**Computed mean nearest-neighbour distance and density of selected crystals of two elements**

For 14 crystals of two elements, the mean nearest-neighbour distance and density given here were calculated with MACE-MPA-0, using MACE. The mean atomic mass is included for reference. It is derived from the composition, not calculated.

```
crystal  structure  mean atomic mass (u)  mean nearest-neighbour distance (Å)  density (g/cm³)
W5Mo          Cmmm                   169                                 2.75             17.6
YIr5        P6/mmm                   175                                 2.72             16.5
Co3W          Pmmm                    90                                 2.48             12.6
PdBi          R-3m                   158                                 2.90             11.4
TmN      rock salt                    91                                 2.40             11.0
HfSe2       Pca2_1                   112                                 2.65              8.1
Ni2B        I4/mcm                    43                                 2.13              8.0
AgAs2         Pa-3                    86                                 2.50              6.6
RuS2          Pnnm                    55                                 2.30              5.8
CaZn5       P6/mmm                    61                                 2.71              5.7
LaSi2     I4_1/amd                    65                                 2.64              5.0
GeO           Cmce                    44                                 1.95              4.7
CuS       P6_3/mmc                    48                                 2.20              4.6
TiO2        P4_2nm                    27                                 1.88              4.1
```

A tendency can be seen for the mean atomic mass to be higher in those crystals whose mean nearest-neighbour distance is larger. CaZn5 and TmN illustrate that the relation is not strict: CaZn5 has the larger mean nearest-neighbour distance of the two (2.71 Å against 2.40 Å), yet the lower mean atomic mass (61 u against 91 u). The largest mean nearest-neighbour distance in the table belongs to PdBi (2.90 Å), the smallest to TiO2 (1.88 Å). YIr5 and CaZn5 have nearly the same mean nearest-neighbour distance, 2.72 Å and 2.71 Å, yet differ clearly in mean atomic mass, with 175 u against 61 u.